### Table of mean nearest-neighbour distance and minimum direct gap for crystals that contain rubidium

For 7 crystals that contain rubidium, the table reports the mean nearest-neighbour distance and minimum direct gap as calculated with vdW-DF in SIESTA 5.4.2.

```json
[
  {"crystal": "RbNaGeF6", "structure": "P3m1", "mean nearest-neighbour distance (Å)": 2.046, "minimum direct gap (eV)": 5.1},
  {"crystal": "Rb2SiF6", "structure": "Fm-3m", "mean nearest-neighbour distance (Å)": 2.034, "minimum direct gap (eV)": 7.2},
  {"crystal": "Rb2SnBr6", "structure": "Fm-3m", "mean nearest-neighbour distance (Å)": 2.954, "minimum direct gap (eV)": 0.8},
  {"crystal": "Rb2TeBr6", "structure": "Fm-3m", "mean nearest-neighbour distance (Å)": 3.023, "minimum direct gap (eV)": 2.1},
  {"crystal": "CsRbGeF6", "structure": "P3m1", "mean nearest-neighbour distance (Å)": 2.154, "minimum direct gap (eV)": 5.3},
  {"crystal": "Rb2PdBr6", "structure": "Fm-3m", "mean nearest-neighbour distance (Å)": 2.826, "minimum direct gap (eV)": 0.3},
  {"crystal": "RbKGeF6", "structure": "P3m1", "mean nearest-neighbour distance (Å)": 2.120, "minimum direct gap (eV)": 5.3}
]
```

No crystal here exceeds Rb2TeBr6 in mean nearest-neighbour distance (3.023 Å), and none falls below Rb2SiF6 (2.034 Å). Crystals with a larger minimum direct gap tend to have a smaller mean nearest-neighbour distance, though not in every case. Against the trend, the mean nearest-neighbour distance of Rb2TeBr6 is larger than that of Rb2PdBr6, 3.023 Å against 2.826 Å, although its minimum direct gap is larger, 2.1 eV against 0.3 eV.